Maximum zone-centre phonon frequency without LO shift and longitudinal speed of sound of crystals of three elements

Below you'll find maximum zone-centre phonon frequency without LO shift and longitudinal speed of sound for 10 crystals of three elements. These are calculated values. I used UPET 0.3.1 with PET-MAD-S 1.6.

| crystal | max. phonon at Γ, no LO shift (cm⁻¹) | longitudinal speed of sound (km/s) |
|---|---|---|
| ZrAlN2 (R-3m) | 734.24 | 8.569 |
| Nb2Mo3N5 (P-6m2) | 715.83 | 7.103 |
| ZrTaN2 (P-6m2) | 696.30 | 6.568 |
| Ti2AlCu (I4/mmm) | 374.85 | 6.084 |
| Ta4NbC5 (R-3m) | 610.44 | 5.722 |
| Si4GePb (Imm2) | 466.87 | 5.142 |
| Cu2PtO4 (I4_1/a) | 646.87 | 4.728 |
| Al4GaSb5 (I-4) | 307.37 | 4.394 |
| Rb4SnS4 (P-43m) | 325.44 | 3.194 |
| Lu2ScTl9 (P-3m1) | 132.10 | 2.324 |

Crystals with a higher maximum zone-centre phonon frequency without LO shift mostly have a higher longitudinal speed of sound as well. It's a tendency, not a rule. Cu2PtO4 and Ti2AlCu go against this. Cu2PtO4 has the higher maximum zone-centre phonon frequency without LO shift of the two (646.87 cm⁻¹ against 374.85 cm⁻¹), but its longitudinal speed of sound is lower: 4.728 km/s against 6.084 km/s. The mean longitudinal speed of sound is 7.413 km/s for the 3 crystals that contain nitrogen. For all others it is 4.513 km/s.